Calculated mean nearest-neighbour distance, density and formation energy for crystals that contain gallium

With PET-OMat-S in UPET, we calculate the mean nearest-neighbour distance, density and formation energy of 13 crystals that contain gallium and list them below. The column of mean atomic mass needs no calculation. We read it off the formula. Such calculations say nothing about whether each crystal can be made. Some of the crystals listed exist only on paper.

| crystal | structure | mean nearest-neighbour distance (Å) | density (g/cm³) | formation energy (eV/atom) | mean atomic mass (u) |
|---|---|---|---|---|---|
| AlGa4In3N8 | Pm | 1.98 | 6.0 | -0.376 | 47.6 |
| GaIn2N3 | Pm | 2.06 | 6.5 | -0.102 | 56.9 |
| Y5Ga2N7 | R3m | 2.15 | 4.9 | -1.117 | 48.7 |
| Sc3GaN4 | P4/mmm | 2.19 | 4.8 | -1.450 | 32.6 |
| GaInBP3 | P3m1 | 2.21 | 4.1 | -0.030 | 48.0 |
| GaNi2Cu2Ag3 | Pmmm | 2.61 | 9.4 | 0.042 | 79.7 |
| MnGaSe2I | P2/m | 2.63 | 4.9 | -0.265 | 81.9 |
| AlGa6In5Sb9As3 | Cm | 2.65 | 5.2 | -0.156 | 97.5 |
| GaSe | zinc blende | 2.68 | 4.2 | -0.225 | 74.3 |
| GaIn3Sb3As | Cm | 2.70 | 5.4 | -0.142 | 106.8 |
| GaIrRe6 | P4/mmm | 2.75 | 19.2 | 0.104 | 172.4 |
| Al2GaSb3 | Cmcm | 2.76 | 4.7 | 0.072 | 81.5 |
| Mn2GaAg4Pb | R-3m | 2.76 | 9.3 | 0.194 | 102.3 |

Where the mean nearest-neighbour distance is larger, the mean atomic mass tends to be higher too. Compare Al2GaSb3 and GaIn3Sb3As. The mean nearest-neighbour distance of Al2GaSb3 is larger, 2.76 Å against 2.70 Å, but its mean atomic mass is lower: 81.5 u against 106.8 u. Likewise, Sc3GaN4 has a larger mean nearest-neighbour distance than GaIn2N3 (2.19 Å against 2.06 Å), and still its mean atomic mass of 32.6 u is lower than the 56.9 u we compute for GaIn2N3. The mean nearest-neighbour distance hardly separates GaIrRe6 (2.75 Å) from Mn2GaAg4Pb (2.76 Å), but the mean atomic mass does, with 172.4 u against 102.3 u.